## Crystals that contain antimony: volume per atom, band gap, effective hole mass and density

Here are 6 crystals that contain antimony, each with its volume per atom, band gap, effective hole mass and density as calculated with PBE+U in VASP.

```
crystal	structure	volume per atom (Å³)	band gap (eV)	hole mass (mₑ)	density (g/cm³)
K2LiSb	Cmcm	36.290	0.801	1.515	2.37
TaFeSb	half-Heusler	17.315	0.883	0.938	11.46
K2AgSb	Cmcm	35.312	1.178	1.321	3.62
K2CuSb	Cmcm	33.695	1.188	1.392	3.25
NiSbO3	R3	11.961	1.696	2.008	6.34
FeSbO3	R3c	13.361	2.160	1.727	5.61
```

The range of density runs from 2.37 g/cm³ for K2LiSb up to 11.46 g/cm³ for TaFeSb. On the whole, the density drops as the volume per atom rises, though not in every case.

TaFeSb and NiSbO3 go against this. TaFeSb has the larger volume per atom (17.315 Å³ against 11.961 Å³), yet its density is higher (11.46 g/cm³ against 6.34 g/cm³). The mean atomic mass explains it. For TaFeSb it is 120 u, for NiSbO3 only 46 u, so TaFeSb ends up denser despite its larger volume per atom. Crystals that contain potassium (3 of them) average 3.08 g/cm³ in density, against 7.80 g/cm³ for the remainder.